Below are ionisation energy, minimum direct gap and electron affinity of 11 films with (11-20) faces, calculated with SCAN using VASP. Geometries come from an earlier relaxation with PBEsol.

```
crystal           crystal structure   film  ionisation energy (eV)  minimum direct gap (eV)  electron affinity (eV)
AlIn2AsP2(11-20)               P3m1  6.1 Å                   5.491                     0.90                   4.736
AlGa3AsP3(11-20)                R3m  9.7 Å                   5.523                     1.54                   4.426
Al2SbP(11-20)                   R3m  8.2 Å                   5.354                     1.40                   4.273
Mg2AsCl(11-20)                  R3m  8.7 Å                   5.484                     1.34                   4.220
Ga2CuAgO4(11-20)              P-6m2  6.0 Å                   4.929                     0.73                   4.202
Cd5Se2S3(11-20)                 R3m  6.3 Å                   6.007                     2.01                   3.999
Mg2AsI(11-20)                  P3m1  6.2 Å                   4.990                     1.29                   3.797
Al2GaInP4(11-20)               P3m1  3.9 Å                   6.069                     2.42                   3.756
Pb2SeS(11-20)                  P3m1  7.6 Å                   4.763                     1.91                   3.070
LaYS3(11-20)                   P3m1  9.0 Å                   5.072                     2.69                   2.502
BeO(11-20)                 wurtzite  8.1 Å                   7.725                     6.75                   0.974
```

Crystals with a larger electron affinity mostly have a smaller minimum direct gap. An exception: AlGa3AsP3(11-20) has a larger electron affinity than Ga2CuAgO4(11-20) (4.426 eV, 4.202 eV), and still its minimum direct gap is larger (1.54 eV, 0.73 eV). Al2SbP(11-20) is likewise an exception. Compared with Mg2AsI(11-20), it has the larger electron affinity (4.273 eV against 3.797 eV), while its minimum direct gap (1.40 eV) is larger than that of Mg2AsI(11-20) (1.29 eV). BeO(11-20) tops the table in minimum direct gap with 6.75 eV, while Ga2CuAgO4(11-20) sits at the bottom with 0.73 eV.